## Ionisation energy, electron affinity and mean nearest-neighbour distance of films with (11-20) faces that contain nitrogen

The ionisation energy, electron affinity and mean nearest-neighbour distance shown for these 9 films with (11-20) faces that contain nitrogen come from PBE calculations run in VASP.

```
crystal,crystal structure,film,ionisation energy (eV),electron affinity (eV),mean nearest-neighbour distance (Å)
Li4IN(11-20),R-3m,3.9 Å,3.51,2.14,2.066
MgIn2N2(11-20),R-3m,8.3 Å,4.19,4.15,2.166
ScGaN2(11-20),P3m1,5.1 Å,4.41,2.93,1.948
ScAl2InN4(11-20),R-3m,6.2 Å,4.53,4.37,1.956
Al2GaInN4(11-20),P3m1,4.9 Å,5.27,4.30,1.891
Al3B3PN5(11-20),–,"9 Å, P at the surface",5.32,3.58,1.639
ZnSiN2(11-20),P3m1,6.1 Å,5.38,4.11,1.763
InAlN2(11-20),–,"7 Å, Al at the surface",5.45,4.40,1.910
GaAlN2(11-20),P3m1,6.3 Å,5.83,3.67,1.853
```

In most cases, a crystal with a higher ionisation energy has a smaller mean nearest-neighbour distance. InAlN2(11-20) has a higher ionisation energy than Al3B3PN5(11-20) (5.45 eV against 5.32 eV). Its mean nearest-neighbour distance, at 1.910 Å, is nevertheless larger than the 1.639 Å of Al3B3PN5(11-20). The largest mean nearest-neighbour distance is found for MgIn2N2(11-20) and the smallest for Al3B3PN5(11-20), with 2.166 Å and 1.639 Å.